Computed minimum direct gap and formation energy for crystals that contain nitrogen

Listed below are the minimum direct gap and formation energy of 7 crystals that contain nitrogen. All values were calculated with PBEsol+D3(BJ) in GPAW 26.7.0.

| crystal | structure | minimum direct gap (eV) | formation energy (eV/atom) |
|---|---|---|---|
| GaInN2 | P3m1 | 0.34 | -0.27 |
| B4PN3 | P-6m2 | 0.41 | -0.26 |
| Ga2InN3 | P3m1 | 0.44 | -0.36 |
| ZnSiN2 | R3m | 0.78 | -0.64 |
| MgSiN2 | R3m | 1.65 | -0.99 |
| Li6NCl3 | P-3m1 | 2.17 | -1.39 |
| GaAlN2 | P3m1 | 2.83 | -1.04 |

The minimum direct gap is largest for GaAlN2 (2.83 eV) and smallest for GaInN2 (0.34 eV). The crystals with a larger minimum direct gap mostly have a lower formation energy. B4PN3 runs against this tendency: its minimum direct gap is larger than that of GaInN2 (0.41 eV vs. 0.34 eV), but its formation energy is higher (-0.26 eV/atom vs. -0.27 eV/atom).